The table below lists the maximum gap near the Fermi level and maximum atomic spin moment of 13 point defects in crystals that contain selenium, all calculated with PBE0 in VASP. The structures used here had been relaxed beforehand with a different method, PBE+D3(BJ).

| crystal | crystal structure | defect | max. gap near the Fermi level (eV) | max. spin moment of an atom (μB) |
|---|---|---|---|---|
| Ga3InSe4 | P3m1 | In vacancy, cell of 31 atoms | 0.22 | 0.231 |
| MoSeS | P3m1 | 25% V | 0.36 | 1.113 |
| Mo2Se3S | P3m1 | Sc-doped, cell of 24 atoms | 0.38 | 0.290 |
| WMoSe4 | P-6m2 | 6.25% Cl | 0.59 | 0.283 |
| BiSbSe3 | R3m | Ge-doped, cell of 35 atoms | 0.71 | 0.055 |
| Mo2SeS3 | P3m1 | Br-doped, cell of 24 atoms | 0.73 | 0.275 |
| WMoSeS3 | P3m1 | Fe-doped, cell of 24 atoms | 0.74 | 2.990 |
| W2SeS3 | Pmn2_1 | I-doped, cell of 24 atoms | 0.81 | 0.260 |
| Sn3SeS5 | P3m1 | As-doped, cell of 36 atoms | 0.85 | 0.273 |
| WSeS | P-6m2 | 25% V | 0.87 | 1.145 |
| WMo3Se8 | Pmm2 | Fe-doped, cell of 24 atoms | 1.08 | 3.057 |
| SbSeI | Pnma | Se-on-I antisite, cell of 36 atoms | 1.48 | 0.359 |
| AlPSe2S2 | P-4 | P vacancy, cell of 23 atoms | 1.89 | 0.159 |

- At the top end of the maximum atomic spin moment range sits Fe-doped WMo3Se8 with 3.057 μB, and at the bottom end sits Ge-doped BiSbSe3 with 0.055 μB.
- Knowing the maximum atomic spin moment of a crystal in this set tells you little about its maximum gap near the Fermi level.
- The 5 crystals that contain tungsten have a mean maximum atomic spin moment of 1.547 μB. The rest average 0.344 μB.